### Density, minimum optical phonon frequency, volume per atom and maximum zone-centre phonon frequency without LO shift across crystals that contain titanium

What the table holds is the density, minimum optical phonon frequency, volume per atom and maximum zone-centre phonon frequency without LO shift of 7 crystals that contain titanium, and every value comes from a MACE-MPA-0+D3(BJ) calculation run in MACE 0.3.16.

| crystal | density (g/cm³) | min. optical phonon at Γ (cm⁻¹) | volume per atom (Å³) | max. phonon at Γ, no LO shift (cm⁻¹) |
|---|---|---|---|---|
| Ba2Ti3SnO9 (P4/mmm) | 5.97 | -176.1 | 12.635 | 694.61 |
| Y2TiGeO6 (R32) | 4.67 | -286.4 | 14.034 | 652.89 |
| Ba2CaTi3O9 (P4/mmm) | 5.37 | -152.8 | 12.415 | 832.28 |
| TiSnS4 (P3m1) | 3.96 | 32.4 | 20.620 | 358.01 |
| Ba2ZrTiO6 (P4/mmm) | 6.05 | -280.9 | 13.984 | 718.22 |
| ZrTiSe2S2 (P3m1) | 4.63 | 30.1 | 21.580 | 324.35 |
| Ba2SrTi3O9 (Cmmm) | 5.72 | -162.8 | 12.582 | 754.28 |

- On the whole, maximum zone-centre phonon frequency without LO shift and volume per atom pull in opposite directions, in the sense that crystals whose maximum zone-centre phonon frequency without LO shift is higher mostly have a smaller volume per atom.
- One exception is Ba2ZrTiO6 against Ba2Ti3SnO9: Ba2ZrTiO6 has the higher maximum zone-centre phonon frequency without LO shift (718.22 cm⁻¹ against 694.61 cm⁻¹), yet its volume per atom is larger, 13.984 Å³ against 12.635 Å³.
- The 4 crystals that contain barium have a mean volume per atom of 12.904 Å³, and the rest a mean of 18.745 Å³.
- Nothing in the table has a volume per atom above that of ZrTiSe2S2, 21.580 Å³, or below that of Ba2CaTi3O9, 12.415 Å³.

Here's how to read the minus signs in the frequency column: each one marks an imaginary phonon frequency. Where those show up, the structure isn't stable in the form we computed.